### Calculated band gap and effective electron mass of crystals of three elements

This table gives calculated values, not measured ones: the band gap and effective electron mass of 13 crystals of three elements, obtained with PBEsol+D3 in SIESTA. A relaxation with PBE precedes these calculations and supplies the crystal structures. The mean atomic mass column derives from the formula of each crystal, not from the calculations.

| crystal | structure | band gap (eV) | electron mass (mₑ) | mean atomic mass (u) |
|---|---|---|---|---|
| Al6P5N | P31m | 1.44 | 0.381 | 28 |
| SrCO3 | Pnma | 4.52 | 0.593 | 30 |
| Mg6SeS5 | P3m1 | 2.65 | 0.231 | 32 |
| Al3Ga2Sb5 | Cm | 0.58 | 0.040 | 83 |
| AlGa3O6 | Cm | 2.28 | 0.254 | 33 |
| MgCd4Se5 | R3m | 0.73 | 0.075 | 87 |
| Zn5Te2S3 | R3m | 0.35 | 0.114 | 68 |
| Cd6SeS5 | P3m1 | 0.75 | 0.101 | 76 |
| MgSiO3 | R32 | 4.67 | 0.365 | 20 |
| Si3Ge2O10 | C2 | 4.57 | 0.916 | 26 |
| AlGa3P4 | Amm2 | 1.44 | 0.266 | 45 |
| Sr6GaN5 | P6_3/mcm | 0.54 | 0.314 | 55 |
| BaCO3 | Pnma | 4.27 | 0.548 | 39 |

Where the effective electron mass is larger, the mean atomic mass is mostly lower. The tendency does not hold between SrCO3 and MgSiO3: the effective electron mass is 0.593 mₑ for SrCO3 and 0.365 mₑ for MgSiO3, but the mean atomic mass is 30 u for SrCO3 and 20 u for MgSiO3, so SrCO3 has the higher mean atomic mass. A further exception is Sr6GaN5. Compared with Mg6SeS5, it shows a larger effective electron mass (0.314 mₑ versus 0.231 mₑ) but a mean atomic mass that is higher (55 u versus 32 u). The largest effective electron mass belongs to Si3Ge2O10 (0.916 mₑ), the smallest to Al3Ga2Sb5 (0.040 mₑ).